Calculated work function and density of states near the Fermi level of films that contain nickel

The table lists the work function and density of states near the Fermi level of 19 films that contain nickel, calculated with r2SCAN+rVV10 in VASP. Structure relaxation was done separately, with PBEsol, before these calculations.

```
crystal          crystal structure                     film  work function (eV)  DOS within 0.2 eV of the Fermi level (states/eV per atom)
MgNi(110)                CsCl type                    8.5 Å               3.937                                                        0.5
Ni3Bi4(001)                   C2/m                   16.3 Å               4.261                                                        0.6
FeNi(11-20)                WC type                    4.9 Å               4.338                                                        0.6
MnFeNi(110)                   I4mm                    5.2 Å               4.420                                                        0.6
Al2NiAg(11-20)                R-3m                    4.2 Å               4.516                                                        0.7
TiNiSi2(100)                Pmn2_1                    5.7 Å               4.529                                                        0.7
VNi2RuSi4(110)                   –    8 Å, V at the surface               4.529                                                        0.4
Al2NiPt(100)                  P2_1                   14.2 Å               4.550                                                        0.3
SrNi2Ge2(101)               I4/mmm                    3.8 Å               4.686                                                        0.4
Al6Ni5Cu(010)                 Cmmm                   18.3 Å               4.863                                                        0.4
Al4Ni3Pt(110)               P4/mmm                   10.2 Å               4.909                                                        0.4
CoNiSi2(110)                P4/mmm                   11.8 Å               4.917                                                        0.5
TlNi2Se2(101)               I4/mmm                   11.0 Å               4.971                                                        0.8
VNi2(001)                     Immm                   15.0 Å               5.013                                                        1.1
NiTeSe(11-20)                 P3m1                    5.5 Å               5.019                                                        0.6
CoNi2RuSi4(110)                  –   8 Å, Co at the surface               5.065                                                        0.5
Ni2Pt4Mo3(001)                   –  12 Å, Ni at the surface               5.215                                                        1.0
CoNi2PtSi4(001)             P2_1/m                    7.7 Å               5.245                                                        0.4
Ni3S2(0001)                    R32                   11.7 Å               5.391                                                        0.7
```

No systematic dependence of the density of states near the Fermi level on the work function is apparent. Crystals that contain cobalt, 3 in total, average 5.076 eV in work function. The remaining crystals average 4.697 eV. Of all entries, the work function is largest for Ni3S2(0001), at 5.391 eV, and smallest for MgNi(110), at 3.937 eV. The work function of TiNiSi2(100) (4.529 eV) is close to that of Al2NiPt(100) (4.550 eV). Their densities of states near the Fermi level, 0.7 states/eV per atom and 0.3 states/eV per atom, are not.